For 10 crystals that contain sulfur, the band gaps were calculated with SCAN in GPAW 26.7.0. The values are collected in the following table. Structural relaxation preceded these calculations and was performed with PBEsol. The mean atomic mass requires no calculation, since it is determined by the formula alone.

\begin{tabular}{lrrr}
\hline
crystal & structure & band gap (eV) & mean atomic mass (u) \\
\hline
NaS & P6\_3/mmc & 1.7 & 27.5 \\
Mg2ZnCdS4 & Pm & 2.6 & 44.3 \\
CuS & rock salt & 0.0 & 47.8 \\
Cu2SnS3 & Cc & 0.0 & 57.0 \\
BaS3 & P-42\_1m & 1.8 & 58.4 \\
SrS & rock salt & 2.9 & 59.8 \\
Zn3HgS4 & P3m1 & 1.3 & 65.6 \\
InS & Pnnm & 1.2 & 73.4 \\
BaS & rock salt & 2.4 & 84.7 \\
PbS & rock salt & 0.5 & 119.6 \\
\hline
\end{tabular}

Within this set, the band gap does not follow the mean atomic mass in any clear way.